**Computed band gap and net spin moment per atom for a set of crystals that contain copper**

In the table, 6 crystals that contain copper are listed together with their band gap and net spin moment per atom, obtained from LDA+U calculations performed in VASP 6.6.1. The crystal structures used here had previously been relaxed with PBE.

```
crystal      structure  band gap (eV)  net moment per atom (μB)
Zr2FeCuO6           R3           1.30                      0.50
Hf2FeCuO6           R3           1.21                      0.50
MgMn3Cu2O8        R-3m           0.20                      0.64
SrCu3Ru4O12       Im-3           0.00                      0.02
BaCu3Ru4O12       Im-3           0.00                      0.01
CaCu3Ru4O12       Im-3           0.00                      0.02
```

A broad positive relation between band gap and net spin moment per atom is observed: a larger band gap mostly goes with a larger net spin moment per atom. This does not hold for Zr2FeCuO6 compared with MgMn3Cu2O8. With a larger band gap, 1.30 eV versus 0.20 eV, Zr2FeCuO6 nonetheless has a smaller net spin moment per atom, 0.50 μB versus 0.64 μB. Averaged over the 3 crystals that contain ruthenium, the band gap is 0.00 eV. For the remaining crystals the mean is 0.90 eV.